# Computed Young's modulus and maximum zone-centre phonon frequency without LO shift of crystals that contain oxygen

The Young's modulus and maximum zone-centre phonon frequency without LO shift given here for 13 crystals that contain oxygen were obtained by calculation, using PBEsol as implemented in the unnamed code.

| crystal | Young's modulus (GPa) | max. phonon at Γ, no LO shift (cm⁻¹) |
|---|---|---|
| La2YScO6 (P2_1/c) | 184.03 | 627 |
| Ba2ZrPbO6 (P4/mmm) | 205.97 | 693 |
| Cd2GeSnO6 (R3) | 208.16 | 704 |
| Ba2HfTiO6 (P4/mmm) | 273.63 | 708 |
| Ti2SnPbO6 (P4/mmm) | 245.86 | 710 |
| Ga2O3 (C2/m) | 191.23 | 734 |
| ZrGePb2O6 (Amm2) | 109.76 | 737 |
| RhIrO4 (Cmmm) | 277.58 | 751 |
| LaYGa2O6 (P4/mmm) | 272.35 | 765 |
| YTiTa2O8 (C2) | 171.15 | 785 |
| Sc2Zr2O7 (Fd-3m) | 212.51 | 787 |
| TiGeN2O (Cc) | 98.94 | 875 |
| Lu3NbO7 (Pnma) | 203.21 | 898 |

Of all crystals in the table, RhIrO4 has the highest Young's modulus (277.58 GPa) and TiGeN2O the lowest (98.94 GPa). Knowing the Young's modulus of a crystal in this set does not tell you much about its maximum zone-centre phonon frequency without LO shift. The Young's modulus hardly separates Ba2ZrPbO6 (205.97 GPa) from Lu3NbO7 (203.21 GPa), whereas the maximum zone-centre phonon frequency without LO shift does: 693 cm⁻¹ for Ba2ZrPbO6 and 898 cm⁻¹ for Lu3NbO7.